The table below lists the densities of states near the Fermi level of 9 crystals of space group Pm-3n, which I calculated with LDA in CP2K. The crystal structures were relaxed beforehand with PBEsol. Mean atomic masses are taken from the formulas, not from the calculations.

```
crystal	mean atomic mass (u)	DOS within 0.2 eV of the Fermi level (states/eV per atom)
VGe3	67.2	0.56
Cr3Si	46.0	0.68
Cr3Ge	57.2	0.74
Cr3Sn	68.7	0.90
VGa3	65.0	0.95
Mn3Si	48.2	1.35
V3Ge	56.4	1.52
V3Si	45.2	1.53
V3Sn	67.9	1.53
```

I see no steady direction in the density of states near the Fermi level along V3Si 1.53 states/eV per atom, V3Ge 1.52 states/eV per atom, V3Sn 1.53 states/eV per atom, although only one element moves down its group from one crystal to the next. I see no clear relation between density of states near the Fermi level and mean atomic mass in this table.